**Calculated densities of states near the Fermi level of crystals of space group Pm**

Using SIESTA at the optB88-vdW level, we obtained the densities of states near the Fermi level of 9 crystals of space group Pm, as listed below. All calculations were performed on structures relaxed beforehand with PBE. Mean atomic masses were taken from the formulas and are not results of the calculations.

```
crystal   DOS within 0.2 eV of the Fermi level (states/eV per atom)  mean atomic mass (u)
CoPt3Si4                                                       0.28                 94.56
CoPd3Si4                                                       0.28                 61.32
CoNi3Si4                                                       0.29                 43.42
Ni4SiGe3                                                       0.32                 60.09
Ni3PdGe4                                                       0.35                 71.63
CoIr3Si4                                                       0.38                 93.49
Ti4B3C                                                         0.47                 29.49
CoRu3Si4                                                       0.63                 59.31
CoIr                                                           1.38                125.58
```

Within this set, the density of states near the Fermi level shows no evident dependence on the mean atomic mass. For the 6 entries that contain silicon, the mean density of states near the Fermi level is 0.36 states/eV per atom, against 0.73 states/eV per atom for the others.